For 12 crystals that contain aluminium, the table gives the effective electron mass, mean nearest-neighbour distance and band gap. These are calculated values, obtained with r2SCAN+D4 in VASP 6.6.1. Keep in mind that the mean atomic mass is simply worked out from the formula and is not an output of the calculations. Not every crystal here has been made, and these calculations cannot tell which ones can be. Some exist only on paper.

| crystal | electron mass (mₑ) | mean atomic mass (u) | mean nearest-neighbour distance (Å) | band gap (eV) |
|---|---|---|---|---|
| Al4CO4 (Cmc2_1) | 0.397 | 20.44 | 1.7951 | 4.4 |
| GaAlN2 (P3m1) | 0.248 | 31.18 | 1.9002 | 3.4 |
| AlBiO3 (R3c) | 0.384 | 56.79 | 1.9613 | 3.3 |
| Al2Ga3N5 (R3m) | 0.236 | 33.32 | 1.9090 | 2.8 |
| AlSe (C2/m) | 0.450 | 52.98 | 2.4500 | 1.6 |
| AlInAsP (Pmm2) | 0.302 | 61.92 | 2.4467 | 1.5 |
| AlGa3As3P (Amm2) | 0.108 | 61.49 | 2.4022 | 1.5 |
| Al2Ga3As5 (R3m) | 0.088 | 63.77 | 2.4452 | 1.4 |
| Al2GaInSb4 (P-4m2) | 0.131 | 90.69 | 2.6850 | 0.8 |
| Al2SbAs (P3m1) | 0.137 | 62.66 | 2.5136 | 0.8 |
| AlGa3SbAs3 (Amm2) | 0.108 | 72.83 | 2.4699 | 0.7 |
| Al5SbAs5P (Cm) | 0.344 | 55.19 | 2.4441 | 0.4 |

At 0.450 mₑ, AlSe tops the table in effective electron mass, while Al2Ga3As5 sits at the bottom with 0.088 mₑ. The effective electron mass mostly runs against the mean atomic mass. Crystals whose mean atomic mass is higher generally show a smaller effective electron mass. Compare AlBiO3 with GaAlN2. The mean atomic mass is 56.79 u for AlBiO3 and 31.18 u for GaAlN2, so AlBiO3 has the higher mean atomic mass. Even so, its effective electron mass is larger: 0.384 mₑ against 0.248 mₑ. AlInAsP and Al2SbAs are almost equal in mean atomic mass, at 61.92 u and 62.66 u. In effective electron mass they are clearly apart, at 0.302 mₑ and 0.137 mₑ.